The table lists density of states near the Fermi level and maximum shift of a host atom for 16 oxygen interstitials in crystals that contain nitrogen, all calculated with PBEsol in VASP 6.6.1.

| crystal | crystal structure | defect | DOS within 0.4 eV of the Fermi level (states/eV per atom) | max. shift of a host atom (Å) |
|---|---|---|---|---|
| Hf5CN4 | R-3m | O interstitial, cell of 31 atoms | 0.225 | 0.31 |
| ZrHfN2 | P-6m2 | O interstitial, cell of 37 atoms | 0.248 | 0.27 |
| TaNbCN | P3m1 | O interstitial, cell of 37 atoms | 0.452 | 0.15 |
| Al2PN | R-3m | O interstitial, cell of 29 atoms | 0.168 | 0.71 |
| TaNb2N3 | P-6m2 | O interstitial, +1.5% biaxial strain in the (0001) plane, cell of 25 atoms | 0.073 | 0.12 |
| MoN | P6_3/mmc | O interstitial, cell of 33 atoms | 0.364 | 0.33 |
| TiN | rock salt | O interstitial, cell of 33 atoms | 0.412 | 0.29 |
| ZrHf2CN2 | P-3m1 | O interstitial, cell of 25 atoms | 0.193 | 0.24 |
| HfTiCN | R3m | O interstitial, cell of 29 atoms | 0.238 | 0.29 |
| Zr2Hf2C3N | R-3m | O interstitial, cell of 33 atoms | 0.188 | 0.17 |
| WMoN2 | P6_3/mmc | O interstitial, cell of 33 atoms | 0.341 | 0.36 |
| HfN | NiAs type | O interstitial, cell of 37 atoms | 0.229 | 0.26 |
| HfNbCN | R3m | O interstitial, cell of 29 atoms | 0.296 | 0.29 |
| ZrMoN2 | P-6m2 | O interstitial, cell of 33 atoms | 0.439 | 2.27 |
| Ti2AlN | P6_3/mmc | O interstitial, cell of 33 atoms | 0.418 | 0.14 |
| Ti4C3N | Pm-3m | O interstitial, cell of 33 atoms | 0.251 | 0.21 |

Range of maximum shift of a host atom: from 0.12 Å for the O interstitial in TaNb2N3 up to 2.27 Å for the O interstitial in ZrMoN2. The density of states near the Fermi level does not follow the maximum shift of a host atom in any obvious way across these crystals.